**Crystals of space group P6/mmm: densities**

We ran PBE calculations in VASP for 12 crystals of space group P6/mmm. The table shows the resulting densities. The mean atomic mass is taken from the formula. It is not a result of the calculations. Measured volumes are usually slightly smaller than those from PBE. This makes the calculated densities slightly too low.

<table>
<tr><th>crystal</th><th>mean atomic mass (u)</th><th>density (g/cm³)</th></tr>
<tr><td>PbB2</td><td>76</td><td>8.995</td></tr>
<tr><td>Sc2GaP3</td><td>42</td><td>2.442</td></tr>
<tr><td>Lu3Hf2F</td><td>150</td><td>8.724</td></tr>
<tr><td>AlIn2As2P</td><td>73</td><td>3.205</td></tr>
<tr><td>Ge2SbO</td><td>71</td><td>5.704</td></tr>
<tr><td>Ti3Se</td><td>56</td><td>5.274</td></tr>
<tr><td>Li2O</td><td>10</td><td>1.172</td></tr>
<tr><td>TaAs</td><td>128</td><td>10.818</td></tr>
<tr><td>ZrC</td><td>52</td><td>4.712</td></tr>
<tr><td>SiBr5</td><td>71</td><td>2.948</td></tr>
<tr><td>Si2Sn3</td><td>82</td><td>5.698</td></tr>
<tr><td>TaAl2</td><td>78</td><td>8.007</td></tr>
</table>

The density spans from 1.172 g/cm³ for Li2O to 10.818 g/cm³ for TaAs. Compare the density and mean atomic mass columns. Mostly, where the density is higher, the mean atomic mass is higher too. Not all crystals follow it. PbB2 has a higher density than Si2Sn3, 8.995 g/cm³ versus 5.698 g/cm³. Its mean atomic mass, however, is lower: 76 u versus 82 u. Density is the mean atomic mass over the volume per atom. For Si2Sn3 the volume per atom is 24.03 Å³. For PbB2 it is 14.08 Å³. The extra room makes Si2Sn3 less dense, although its atoms are heavier.